## Young's modulus, density of states near the Fermi level and Fermi velocity in crystals of two elements

The table lists the calculated Young's modulus, density of states near the Fermi level and Fermi velocity of 10 crystals of two elements, obtained with PBE+D3 in CP2K 2026.2. The column for mean atomic mass reflects the formula alone, not the calculations.

| crystal | structure | mean atomic mass (u) | Young's modulus (GPa) | DOS within 0.2 eV of the Fermi level (states/eV per atom) | mean Fermi velocity (×10⁵ m/s) |
|---|---|---|---|---|---|
| BaLi2 | P6/mmm | 50 | 15.3 | 0.7 | 4.67 |
| Li3Zn | Fm-3m | 22 | 24.1 | 0.4 | 7.72 |
| BaSb2 | P6/mmm | 127 | 27.5 | 0.6 | 4.95 |
| SrTl | CsCl type | 146 | 35.8 | 0.6 | 7.90 |
| SrCd | CsCl type | 100 | 36.0 | 0.7 | 5.81 |
| Li3In | Fm-3m | 34 | 36.9 | 0.4 | 8.69 |
| Li3Ga | Fm-3m | 23 | 42.3 | 0.4 | 8.38 |
| LuS | zinc blende | 104 | 44.5 | 0.5 | 6.07 |
| Li3Pb | Fm-3m | 57 | 46.3 | 0.3 | 8.99 |
| LuS | rock salt | 104 | 123.6 | 0.4 | 9.49 |

The highest Young's modulus, 123.6 GPa, belongs to LuS (rock salt), the lowest, 15.3 GPa, to BaLi2. A higher Fermi velocity tends to go with a higher Young's modulus. Although the Fermi velocity of Li3Zn is higher than that of SrCd (7.72 ×10⁵ m/s against 5.81 ×10⁵ m/s), its Young's modulus is lower (24.1 GPa against 36.0 GPa).